Table of volume per atom, elastic constant C33 and band gap for crystals of three elements

For 18 crystals of three elements, we calculated the volume per atom, elastic constant C33 and band gap with r2SCAN+D3(BJ), running the unnamed code. Here is what came out.

| crystal | structure | volume per atom (Å³) | C33 (GPa) | band gap (eV) |
|---|---|---|---|---|
| TaNbC2 | P4/mmm | 11.1 | 792 | 0.00 |
| MgGeN2 | P3m1 | 11.8 | 298 | 0.71 |
| MgTiO3 | R-3 | 10.1 | 288 | 4.08 |
| LiWO3 | R-3c | 10.3 | 279 | 0.00 |
| ScInN2 | P3m1 | 14.8 | 161 | 1.83 |
| Sr6GaN5 | P6_3/mcm | 20.6 | 136 | 0.50 |
| PdTeSe | P-3m1 | 22.1 | 74 | 0.00 |
| InAgS2 | I-42d | 24.2 | 71 | 0.84 |
| Cd3TeS2 | I-4m2 | 27.9 | 62 | 1.03 |
| NbMoS4 | P-6m2 | 18.6 | 58 | 0.00 |
| W4TeS7 | P3m1 | 18.8 | 55 | 0.27 |
| WMoS4 | P-6m2 | 17.9 | 54 | 0.97 |
| WMoSe4 | P-6m2 | 20.5 | 53 | 1.02 |
| MoTeSe | P-6m2 | 22.8 | 50 | 0.54 |
| PtTeSe | P-3m1 | 22.5 | 36 | 0.00 |
| ScSiS3 | P-31m | 21.2 | 35 | 1.33 |
| SeCO | R3m | 23.0 | 32 | 4.32 |
| In2TeSe | R3m | 32.6 | 29 | 0.59 |

On the whole, the elastic constant C33 goes down as the volume per atom goes up, although some crystals may not fit the trend. Compare Cd3TeS2 with ScSiS3. The volume per atom is larger for Cd3TeS2 (27.9 Å³ against 21.2 Å³), but the elastic constant C33 of Cd3TeS2 is higher (62 GPa against 35 GPa).

Likewise, PdTeSe has a larger volume per atom than WMoS4 (22.1 Å³ and 17.9 Å³), while its elastic constant C33 is higher, with 74 GPa for PdTeSe and 54 GPa for WMoS4. None of the other crystals reaches the elastic constant C33 of TaNbC2, which is 792 GPa, and none goes below that of In2TeSe, which is 29 GPa.